# Ionisation energy and minimum direct gap of films with (10-10) faces

For 17 films with (10-10) faces, the ionisation energy and minimum direct gap given below were obtained from HSE06@PBE calculations performed in GPAW. Geometries were taken from a prior relaxation with r2SCAN.

```
crystal,crystal structure,film,ionisation energy (eV),minimum direct gap (eV)
AlP(10-10),wurtzite,13.4 Å,6.118,2.73
GaP(10-10),wurtzite,13.3 Å,5.630,2.23
KAgBr2(10-10),P-3m1,3.7 Å,6.314,3.71
ZnO(10-10),wurtzite,5.7 Å,7.313,2.99
GaAs(10-10),wurtzite,3.4 Å,5.715,2.64
SiSn(10-10),wurtzite,"7.3 Å, H-capped",4.891,1.56
MgCd5SeS5(10-10),P31m,6.2 Å,6.727,3.05
Cs3BrCl2(10-10),P-3m1,8.6 Å,6.113,4.68
BP(10-10),wurtzite,13.8 Å,5.338,2.26
AlAs(10-10),wurtzite,7.0 Å,5.816,2.52
AlInO3(10-10),P6_3/mmc,8.5 Å,6.953,3.14
SiGe(10-10),P6_3mc,"6.8 Å, H-capped",4.894,1.70
SiC(10-10),wurtzite,"10.7 Å, H-capped",5.531,4.08
CdS(10-10),wurtzite,7.1 Å,6.608,2.49
ZnS(10-10),wurtzite,13.1 Å,6.788,3.42
Ga6SbAs5(10-10),P31m,18.2 Å,5.073,1.32
BeS(10-10),wurtzite,11.8 Å,7.011,5.22
```

With 5.22 eV, BeS(10-10) shows the largest minimum direct gap of the crystals listed, whereas Ga6SbAs5(10-10) shows the smallest minimum direct gap, 1.32 eV. A higher ionisation energy generally goes with a larger minimum direct gap in this set. Comparing CdS(10-10) with SiC(10-10) gives a counterexample. The ionisation energy of CdS(10-10) (6.608 eV) exceeds that of SiC(10-10) (5.531 eV), while the minimum direct gap of CdS(10-10) (2.49 eV) is smaller than that of SiC(10-10) (4.08 eV). Averaged over the 3 crystals that contain gallium, the minimum direct gap is 2.06 eV. For the remaining crystals, the mean is 3.11 eV.